# Results for crystals of space group P-4m2: heat capacity at 300 K and mean nearest-neighbour distance

The following table lists 7 crystals of space group P-4m2 together with their heat capacity at 300 K and mean nearest-neighbour distance, values that were obtained from PBEsol calculations carried out in VASP 6.6.1.

| crystal | isobaric heat capacity at 300 K (J/(K·mol of atoms)) | mean nearest-neighbour distance (Å) |
|---|---|---|
| Cu2ICl | 24.37 | 2.3903 |
| YScPt2Sb2 | 24.17 | 2.7671 |
| AlGa3Sb4 | 23.63 | 2.6516 |
| SiGe2Pb | 23.25 | 2.5075 |
| Zn2SO | 21.71 | 2.0917 |
| Ge3C | 21.20 | 2.1592 |
| TiSiC2 | 16.34 | 1.9368 |

Within this set, YScPt2Sb2 has the largest mean nearest-neighbour distance, at 2.7671 Å, whereas TiSiC2 has the smallest mean nearest-neighbour distance, at 1.9368 Å. As a rough tendency, rather than a strict rule, the mean nearest-neighbour distance is larger for those crystals whose heat capacity at 300 K is higher. An exception can be seen in Cu2ICl compared with AlGa3Sb4, since Cu2ICl has a higher heat capacity at 300 K (24.37 J/(K·mol of atoms) as opposed to 23.63 J/(K·mol of atoms)) but a smaller mean nearest-neighbour distance (2.3903 Å as opposed to 2.6516 Å).